The density of states near the Fermi level and Fermi velocity of 8 crystals of three elements were calculated with Quantum ESPRESSO at the PBE+D3 level and are collected in the table. The crystal structures had been relaxed beforehand with PBE. The mean atomic mass is not a calculated result but follows from the formula.

| crystal | DOS within 0.2 eV of the Fermi level (states/eV per atom) | mean Fermi velocity (×10⁵ m/s) | mean atomic mass (u) |
|---|---|---|---|
| GePb2C (P-4m2) | 0.336 | 4.378 | 124.76 |
| BP2N (Pmm2) | 0.202 | 6.259 | 21.69 |
| Si2GeC (P-4m2) | 0.200 | 4.686 | 35.20 |
| GeSn2C (P-4m2) | 0.186 | 3.724 | 80.52 |
| BSi2N (Pmm2) | 0.179 | 8.086 | 20.25 |
| InAuP2 (P-4m2) | 0.230 | 6.096 | 93.43 |
| CuSbSe2 (R3m) | 0.423 | 3.440 | 85.81 |
| CuSbTe2 (R3m) | 0.374 | 3.614 | 110.13 |

At the top end, CuSbSe2 reaches a density of states near the Fermi level of 0.423 states/eV per atom, and at the bottom end BSi2N has 0.179 states/eV per atom. The density of states near the Fermi level generally follows the mean atomic mass: where one is higher, the other is usually higher. Not every pair fits. GePb2C has a mean atomic mass of 124.76 u and CuSbSe2 one of 85.81 u, yet the density of states near the Fermi level of GePb2C (0.336 states/eV per atom) is lower than that of CuSbSe2 (0.423 states/eV per atom).